Crystals of space group P-3m1: elastic constant C12, shear modulus and minimum optical phonon frequency

Values of elastic constant C12, shear modulus and minimum optical phonon frequency for 11 crystals of space group P-3m1 are given below. They were computed with SevenNet using SevenNet-0.

| crystal | C12 (GPa) | shear modulus (GPa) | min. optical phonon at Γ (cm⁻¹) |
|---|---|---|---|
| Ti3CN2 | 179.5 | 154.40 | 140.8 |
| Zr3CN2 | 154.4 | 114.35 | 111.4 |
| HfWN2 | 342.9 | 109.11 | 63.9 |
| TiNb2O6 | 148.1 | 69.34 | 107.7 |
| Nb2SnO6 | 129.7 | 61.50 | 13.6 |
| AlGaCu2O4 | 86.6 | 56.79 | 51.2 |
| Co2NiRu3 | 218.3 | 40.03 | 72.8 |
| Na2FeCoO4 | 90.1 | 37.29 | 53.8 |
| Pb3SeS2 | 28.1 | 21.62 | 32.6 |
| CoNi2Ge6 | 94.9 | 18.05 | 51.6 |
| Li5Al4 | 28.5 | 16.05 | 100.1 |

In most cases, the higher the elastic constant C12, the higher the shear modulus. One exception: elastic constant C12 is 218.3 GPa for Co2NiRu3 and 148.1 GPa for TiNb2O6, while shear modulus is 40.03 GPa for Co2NiRu3 and 69.34 GPa for TiNb2O6, so the shear modulus of Co2NiRu3 is lower despite its higher elastic constant C12. Mean elastic constant C12: 225.6 GPa for the 3 crystals that contain nitrogen, 103.0 GPa for the rest.